The table below lists minimum direct gaps for 10 crystals that contain magnesium, calculated with LDA in GPAW. The structures had been relaxed with PBE beforehand. The average atomic mass column is taken from the chemical formula, not computed.

```
crystal             minimum direct gap (eV)  mean atomic mass (u)
Ca2MgF6 (P-3m1)                         6.5                    24
MgF2 (Imma)                             6.3                    21
MgHfZnSiO6 (R3)                         3.9                    39
MgGeO3 (C2/c)                           2.6                    29
Sr2MgMoO6 (I4/m)                        2.1                    39
NaLaMgMoO6 (F-43m)                      1.8                    38
MgZn2O3 (Imm2)                          1.4                    34
Mg3TeSeS (P3m1)                         1.2                    52
Mg2CdO3 (Cm)                            1.2                    35
MgPbO3 (R3c)                            0.9                    56
```

Crystals with a larger minimum direct gap tend to have a lower mean atomic mass, though not without exceptions. MgHfZnSiO6 goes against this: its minimum direct gap is larger than that of MgZn2O3 (3.9 eV against 1.4 eV), yet its mean atomic mass is higher (39 u against 34 u). The largest minimum direct gap in the table belongs to Ca2MgF6 (6.5 eV), the smallest to MgPbO3 (0.9 eV).